**Data for crystals that contain cadmium: formation energy and band gap**

I used VASP with PBEsol to calculate the formation energy and band gap of 6 crystals that contain cadmium. The table collects the results.

```
crystal    structure  formation energy (eV/atom)  band gap (eV)
NaCdO2          R-3m                       −0.99           0.00
Cd4HgTe5         I-4                       −0.33           0.35
Cd7HgSe8          Cm                       −0.51           0.31
Na2CdSe2        Ibam                       −0.85           1.26
Zn2Cd2SO3     P4/mmm                       −0.90           0.00
TiCdAg2O4      P-3m1                       −1.21           0.00
```

The formation energy of Cd4HgTe5, −0.33 eV/atom, is the highest in the table, and that of TiCdAg2O4, −1.21 eV/atom, is the lowest. The formation energy tends to grow with the band gap, with some exceptions. One deviation concerns Na2CdSe2 and Cd4HgTe5: with 1.26 eV against 0.35 eV, Na2CdSe2 has the larger band gap, yet its formation energy, −0.85 eV/atom, is lower than the −0.33 eV/atom of Cd4HgTe5. The band gaps here come from PBEsol, which usually gives smaller values than measurements do.